# Selected point defects in crystals that contain titanium: calculated density of states near the Fermi level and substitution energy

The 11 point defects in crystals that contain titanium below are listed with their density of states near the Fermi level and substitution energy, computed by HSE06 in the unnamed code.

```
crystal     crystal structure                      defect  DOS within 0.4 eV of the Fermi level (states/eV per atom)  substitution energy (eV)
TiRu                CsCl type  Fe-doped, cell of 32 atoms                                                        0.2                      2.13
Ti2MoSi2               P4/mbm  Cr-doped, cell of 30 atoms                                                        0.3                      1.68
Ti2N                 I4_1/amd  Mo-doped, cell of 30 atoms                                                        0.3                      1.57
Ti10Si3Ge3              P-62m  Al-doped, cell of 32 atoms                                                        0.4                      1.39
TiAlCu2               Heusler  Cd-doped, cell of 32 atoms                                                        0.3                      0.92
TiAl2                I4_1/amd  Hg-doped, cell of 24 atoms                                                        0.3                      0.88
Ti3AlC                  Pm-3m  Ta-doped, cell of 40 atoms                                                        0.5                      0.72
TiCr2             cubic Laves   V-doped, cell of 24 atoms                                                        0.4                      0.25
Ti2Sn                P6_3/mmc  Hf-doped, cell of 36 atoms                                                        0.4                      0.07
Ti4Co7Ge6               Im-3m  Ga-doped, cell of 34 atoms                                                        0.5                     -0.03
Ti2Pd                  I4/mmm  Pt-doped, cell of 27 atoms                                                        0.5                     -0.91
```

Crystals with a higher density of states near the Fermi level tend to have a lower substitution energy. The trend does not hold for Al-doped Ti10Si3Ge3 relative to Hg-doped TiAl2: density of states near the Fermi level 0.4 states/eV per atom against 0.3 states/eV per atom, substitution energy 1.39 eV against 0.88 eV. The crystal with the higher density of states near the Fermi level thus has the higher substitution energy. The tendency also fails for Ta-doped Ti3AlC relative to Hf-doped Ti2Sn. With a higher density of states near the Fermi level (0.5 states/eV per atom against 0.4 states/eV per atom), Ta-doped Ti3AlC has a substitution energy of 0.72 eV, which is higher than the 0.07 eV of Hf-doped Ti2Sn. The substitution energy ranges from -0.91 eV for Pt-doped Ti2Pd to 2.13 eV for Fe-doped TiRu.

All defects are taken as neutral, and their energies are for atoms exchanged with the pure elements.